### Calculated densities of states near the Fermi level of crystals that contain titanium

For 14 crystals that contain titanium, the table reports densities of states near the Fermi level as obtained from calculations with vdW-DF-C09. These calculations were carried out in SIESTA. The geometries used here come from an earlier relaxation with r2SCAN. The mean atomic mass is included for reference. It is obtained from the formula rather than computed.

| crystal | mean atomic mass (u) | DOS within 0.2 eV of the Fermi level (states/eV per atom) |
|---|---|---|
| TiTaNbRu3 (P4mm) | 104.16 | 0.79 |
| TiMoGe (I4/mmm) | 72.15 | 0.67 |
| ZrTiGe (I4/mmm) | 70.57 | 0.66 |
| Ti4Sb2AsP (P2/m) | 67.61 | 0.65 |
| TiTaGe (I4/mmm) | 100.48 | 0.57 |
| Zr2TiWSi4 (Pm) | 65.81 | 0.54 |
| ZrHfTi2Si4 (Pmmm) | 59.72 | 0.52 |
| Ti4C3O (R-3m) | 30.44 | 0.37 |
| Ti3C2 (P6_3/mmc) | 33.52 | 0.36 |
| TiMoSi4 (C2/m) | 42.69 | 0.33 |
| Hf3TiAl2C2 (P3m1) | 82.67 | 0.32 |
| TiSi (Pnma) | 37.98 | 0.31 |
| TiNbPb2O6 (R3m) | 65.12 | 0.27 |
| TiC (rock salt) | 29.94 | 0.15 |

Crystals with a higher mean atomic mass tend to have a higher density of states near the Fermi level. One exception concerns TiNbPb2O6 and Ti4C3O. Of the two, TiNbPb2O6 has the higher mean atomic mass, at 65.12 u compared with 30.44 u. Its density of states near the Fermi level of 0.27 states/eV per atom is nevertheless lower than the 0.37 states/eV per atom found for Ti4C3O. Another exception involves Hf3TiAl2C2 and Zr2TiWSi4. Here Hf3TiAl2C2 has a higher mean atomic mass, 82.67 u versus 65.81 u. Its density of states near the Fermi level of 0.32 states/eV per atom is still lower than the 0.54 states/eV per atom of Zr2TiWSi4.